A table of crystals of space group P3m1 with their density and volume per atom

The table covers 11 crystals of space group P3m1. Its columns give the density and volume per atom, computed with PET-OMat-S+D3(BJ) in UPET. Unlike the other values, the mean atomic mass is simply worked out from the formula.

```
crystal	density (g/cm³)	volume per atom (Å³)	mean atomic mass (u)
Al3Ga5Te8	5.013	30.0	90.6
LuCuSbI	7.060	28.6	121.8
Cd6Se5S	5.421	28.1	91.8
ZnCdHgSe3	6.333	26.9	102.5
Ga5InSb3As3	5.434	26.8	87.8
Ga7InSe7S	4.987	24.7	74.2
Ga4Se3S	4.788	23.8	68.5
HfSnSeS3	5.705	22.9	78.7
GaAlP2	3.255	20.2	39.7
WSeS	8.705	18.7	98.3
SiC	3.242	10.3	20.0
```

The density ranges from 3.242 g/cm³ for SiC to 8.705 g/cm³ for WSeS. Compare the density with the mean atomic mass. In most cases the crystal whose density is higher also has the higher mean atomic mass. Compare HfSnSeS3 and Al3Ga5Te8. HfSnSeS3 has the higher density, 5.705 g/cm³ against 5.013 g/cm³. But its mean atomic mass, 78.7 u, is lower than the 90.6 u of Al3Ga5Te8. Density is mean atomic mass divided by volume per atom. For Al3Ga5Te8 the volume per atom is 30.0 Å³, and for HfSnSeS3 it is 22.9 Å³. So Al3Ga5Te8 is less dense, even with its heavier atoms. Split the table in two. The 5 crystals that contain gallium have a mean density of 4.695 g/cm³. The others have a mean of 6.078 g/cm³.